Table: density of states near the Fermi level and maximum atomic spin moment for point defects in crystals that contain strontium

This table holds the density of states near the Fermi level and maximum atomic spin moment for 14 point defects in crystals that contain strontium. None of it is measured: the numbers were computed with PBEsol, using the unnamed plane-wave code.

```json
[
  {"crystal": "Sr2TiMoO6", "crystal structure": "I4/m", "defect": "Fe-doped, cell of 40 atoms", "DOS within 0.4 eV of the Fermi level (states/eV per atom)": 0.29, "max. spin moment of an atom (μB)": 3.30},
  {"crystal": "Sr2AlMoO6", "crystal structure": "Fm-3m", "defect": "Nb-doped, cell of 40 atoms", "DOS within 0.4 eV of the Fermi level (states/eV per atom)": 0.31, "max. spin moment of an atom (μB)": 0.52},
  {"crystal": "Sr2FeCuSO3", "crystal structure": "P4/nmm", "defect": "25% Y", "DOS within 0.4 eV of the Fermi level (states/eV per atom)": 0.30, "max. spin moment of an atom (μB)": 2.77},
  {"crystal": "Sr2FeO3", "crystal structure": "Immm", "defect": "Kr interstitial, cell of 31 atoms", "DOS within 0.4 eV of the Fermi level (states/eV per atom)": 0.41, "max. spin moment of an atom (μB)": 3.02},
  {"crystal": "SrLaFe2O6", "crystal structure": "R32", "defect": "La-on-Fe antisite, cell of 40 atoms", "DOS within 0.4 eV of the Fermi level (states/eV per atom)": 0.36, "max. spin moment of an atom (μB)": 2.76},
  {"crystal": "Ba3SrCo4O12", "crystal structure": "Pm", "defect": "25% Fe", "DOS within 0.4 eV of the Fermi level (states/eV per atom)": 0.35, "max. spin moment of an atom (μB)": 1.83},
  {"crystal": "Sr2CoCu2S2O2", "crystal structure": "I4/mmm", "defect": "Ni-doped, cell of 36 atoms", "DOS within 0.4 eV of the Fermi level (states/eV per atom)": 0.49, "max. spin moment of an atom (μB)": 1.77},
  {"crystal": "SrRuP2O8", "crystal structure": "C2/m", "defect": "12.5% N", "DOS within 0.4 eV of the Fermi level (states/eV per atom)": 0.24, "max. spin moment of an atom (μB)": 0.43},
  {"crystal": "Sr3MnN3", "crystal structure": "P6_3/m", "defect": "P-doped, cell of 28 atoms", "DOS within 0.4 eV of the Fermi level (states/eV per atom)": 0.48, "max. spin moment of an atom (μB)": 0.97},
  {"crystal": "SrNiO2", "crystal structure": "Cmcm", "defect": "25% Fe", "DOS within 0.4 eV of the Fermi level (states/eV per atom)": 0.37, "max. spin moment of an atom (μB)": 2.35},
  {"crystal": "Sr3Fe2Cl2O5", "crystal structure": "I4/mmm", "defect": "12.5% Te", "DOS within 0.4 eV of the Fermi level (states/eV per atom)": 0.32, "max. spin moment of an atom (μB)": 2.88},
  {"crystal": "Sr3ZrTiRuO9", "crystal structure": "P3m1", "defect": "16.7% La", "DOS within 0.4 eV of the Fermi level (states/eV per atom)": 0.22, "max. spin moment of an atom (μB)": 0.83},
  {"crystal": "Sr3Fe2CuO6", "crystal structure": "P4/mmm", "defect": "O vacancy (next to 2 Fe), cell of 47 atoms", "DOS within 0.4 eV of the Fermi level (states/eV per atom)": 0.45, "max. spin moment of an atom (μB)": 2.57},
  {"crystal": "Sr2Fe2Se2OF2", "crystal structure": "I4/mmm", "defect": "Fe vacancy, cell of 35 atoms", "DOS within 0.4 eV of the Fermi level (states/eV per atom)": 0.46, "max. spin moment of an atom (μB)": 3.23}
]
```

In this table, the density of states near the Fermi level and the maximum atomic spin moment show no clear relation to each other. No crystal in the table has a density of states near the Fermi level above that of Ni-doped Sr2CoCu2S2O2 (0.49 states/eV per atom) or below that of Sr3ZrTiRuO9 with 16.7% La (0.22 states/eV per atom).